This table holds density, band gap and volume per atom for 10 crystals of space group P-3m1. The values come from PBE calculations in Quantum ESPRESSO.

| crystal | density (g/cm³) | band gap (eV) | volume per atom (Å³) |
|---|---|---|---|
| ZrNbN2 | 7.7 | 0.000 | 11.43 |
| LiNiSn2 | 6.2 | 0.000 | 20.17 |
| NaCu4O4 | 4.9 | 0.000 | 12.89 |
| Al2Co | 4.6 | 0.000 | 13.66 |
| Cs4TaBiBr12 | 4.1 | 1.128 | 42.63 |
| Cs2MgTiBr6 | 3.9 | 0.000 | 34.62 |
| SrMg2As2 | 3.7 | 1.353 | 25.47 |
| CsNaI2 | 3.7 | 3.543 | 46.16 |
| Na2TiF6 | 2.9 | 4.840 | 13.31 |
| ZrSiO4 | 2.2 | 3.972 | 22.89 |

Density and band gap mostly move in opposite directions here. Compare Cs4TaBiBr12 and Cs2MgTiBr6: the density is 4.1 g/cm³ against 3.9 g/cm³, the band gap 1.128 eV against 0.000 eV, so Cs4TaBiBr12 combines a higher density with a band gap that is larger. Mean band gap: 2.794 eV for the 3 crystals that contain sodium, 0.922 eV for the rest.